**Minimum direct gap, density and volume per atom of crystals of space group P2_1/m**

The following values of the minimum direct gap, density and volume per atom refer to 10 crystals of space group P2_1/m and were obtained from r2SCAN+D3(BJ) calculations performed with the unnamed plane-wave code. No calculation enters the mean atomic mass, which is determined by the formula of each crystal.

```
crystal   minimum direct gap (eV)  density (g/cm³)  mean atomic mass (u)  volume per atom (Å³)
PbH9C3Cl                      4.1             2.92                  20.6                11.680
SiH9C3Cl                      6.5             1.19                   7.8                10.844
ZrS3                          1.6             3.74                  46.9                20.811
Ag2CO3                        1.6             6.27                  46.0                12.169
TiS3                          0.5             3.25                  36.0                18.415
SnH9C3Br                      4.9             2.38                  17.4                12.162
GeSn2N4                       1.0             5.77                  52.3                15.052
SnH9C3I                       4.5             2.55                  20.8                13.524
GeH9C3Cl                      6.0             1.65                  10.9                11.009
SnH9C3Cl                      5.2             2.04                  14.2                11.560
```

Among the crystals listed, Ag2CO3 has the highest density, at 6.27 g/cm³, and SiH9C3Cl the lowest, at 1.19 g/cm³. Taken as a whole, the data suggest that a higher density is usually accompanied by a higher mean atomic mass. An exception is PbH9C3Cl compared with SnH9C3I: its density is higher, 2.92 g/cm³ against 2.55 g/cm³, yet its mean atomic mass, 20.6 u, is lower than the 20.8 u of SnH9C3I. For SnH9C3I, the volume per atom is 13.524 Å³, while for PbH9C3Cl it is 11.680 Å³. This difference accounts for the lower density of SnH9C3I, despite its heavier atoms.